**Calculated maximum gap near the Fermi level, distance to the site's neighbours and change in volume per atom of point defects in crystals that contain molybdenum**

The table lists the maximum gap near the Fermi level, distance to the site's neighbours and change in volume per atom of 18 point defects in crystals that contain molybdenum, calculated with PBE+D3(BJ) in GPAW.

| crystal | crystal structure | defect | max. gap near the Fermi level (eV) | mean distance to neighbours (Å) | change in volume (%) |
|---|---|---|---|---|---|
| WMo3S8 | Pmm2 | I-doped, cell of 24 atoms | 0.4 | 2.7883 | 3.5 |
| MoS2 | P6_3/mmc | 6.25% I | 0.4 | 2.7866 | 3.4 |
| WMoS4 | P-6m2 | I-doped, cell of 24 atoms | 0.5 | 2.7883 | 3.0 |
| WMoSe4 | P-6m2 | In-doped, cell of 24 atoms | 0.4 | 2.6876 | 2.9 |
| Mo3SeS5 | Cm | 20% Cl | 0.4 | 2.5383 | 1.5 |
| MoSeS | Cm | 12.5% Br | 0.3 | 2.6415 | 1.1 |
| WMoTe2S2 | P3m1 | Se-doped, cell of 24 atoms | 0.4 | 2.5425 | 1.1 |
| WMoTe2Se2 | P-6m2 | Bi-doped, cell of 24 atoms | 0.5 | 2.8138 | 1.0 |
| W2Mo2Se3S5 | P3m1 | 11.1% I | 0.4 | 2.7787 | 1.0 |
| WMoTeSe3 | P3m1 | Ta-doped, cell of 24 atoms | 0.4 | 2.5720 | 0.5 |
| MoTeS | P6_3mc | W-doped, cell of 24 atoms | 0.4 | 2.5645 | 0.1 |
| Mo2Se3S | P3m1 | W-doped, cell of 24 atoms | 0.7 | 2.5233 | 0.1 |
| MoSe2 | P6_3/mmc | W-doped, −3% biaxial strain in the (0001) plane, cell of 24 atoms | 0.8 | 2.5137 | 0.1 |
| Mo4Se3S5 | Pm | 10% Cl | 0.6 | 2.4952 | −0.3 |
| W3MoSe8 | Pmm2 | Br-doped, cell of 24 atoms | 0.6 | 2.6225 | −0.3 |
| W2Mo2Se5S3 | P3m1 | V-doped, cell of 36 atoms | 0.3 | 2.4153 | −0.6 |
| W2Mo2SeS7 | P3m1 | 16.7% V | 0.4 | 2.4027 | −0.6 |
| WMo2Se6 | Cm | S-doped, cell of 27 atoms | 0.8 | 2.4084 | −0.6 |

The largest distance to the site's neighbours belongs to Bi-doped WMoTe2Se2, at 2.8138 Å. The smallest distance to the site's neighbours belongs to W2Mo2SeS7 with 16.7% V, at 2.4027 Å. There is a general trend in the table. When the change in volume per atom is larger, the distance to the site's neighbours is in most cases larger as well.

The trend does not hold for In-doped WMoSe4 and Bi-doped WMoTe2Se2. Although In-doped WMoSe4 has the larger change in volume per atom, 2.9 % compared with 1.0 %, its distance to the site's neighbours of 2.6876 Å is smaller than that of Bi-doped WMoTe2Se2, 2.8138 Å. The tendency is broken once more by Mo3SeS5 with 20% Cl and Br-doped W3MoSe8. For Mo3SeS5 with 20% Cl we find a change in volume per atom of 1.5 %, and for Br-doped W3MoSe8 one of −0.3 %, so Mo3SeS5 with 20% Cl has the larger change in volume per atom. Its distance to the site's neighbours, however, is 2.5383 Å and therefore smaller than the 2.6225 Å found for Br-doped W3MoSe8. A mean distance to the site's neighbours of 2.5702 Å is found for the 13 crystals that contain selenium, against 2.6940 Å for the remaining ones.